So what we're looking at is mean nearest-neighbour distance, density and minimum direct gap for 17 crystals of space group C2/c that contain oxygen, all calculated with r2SCAN in the unnamed code.

| crystal | mean nearest-neighbour distance (Å) | density (g/cm³) | minimum direct gap (eV) |
|---|---|---|---|
| CO2 | 1.374 | 3.5 | 6.260 |
| CaMgSi2O6 | 1.729 | 3.3 | 5.956 |
| CaZnSi2O6 | 1.730 | 3.9 | 5.069 |
| LuTaO4 | 1.953 | 9.8 | 4.758 |
| K2CO3 | 1.770 | 2.5 | 4.612 |
| NaMgBO3 | 1.679 | 3.0 | 4.597 |
| MgH2SeO5 | 1.465 | 3.2 | 4.559 |
| ScAlO3 | 1.908 | 4.2 | 4.523 |
| LaNbO4 | 1.973 | 5.9 | 4.399 |
| Ta2O5 | 1.890 | 8.8 | 3.849 |
| NaMgAlO3 | 1.878 | 3.0 | 3.383 |
| NaMgGaO3 | 1.929 | 3.9 | 3.075 |
| KAgSiO3 | 1.891 | 4.4 | 2.112 |
| AgBiO2 | 2.209 | 9.2 | 1.843 |
| BiO2 | 2.109 | 9.3 | 1.746 |
| NaBiO2 | 2.171 | 7.1 | 1.536 |
| VAg3O4 | 1.912 | 6.3 | 1.476 |

The mean nearest-neighbour distance spans from 1.374 Å for CO2 up to 2.209 Å for AgBiO2. If you sort by mean nearest-neighbour distance, you'll see that the density mostly goes up along with it, so a larger mean nearest-neighbour distance tends to come with a higher density.

If you compare K2CO3 with CO2, it goes against the trend. K2CO3 has the larger mean nearest-neighbour distance (1.770 Å against 1.374 Å), and still its density (2.5 g/cm³) is lower than that of CO2 (3.5 g/cm³). So two crystals can match in mean nearest-neighbour distance and still differ in density: ScAlO3 and Ta2O5 have 1.908 Å and 1.890 Å, but 4.2 g/cm³ and 8.8 g/cm³.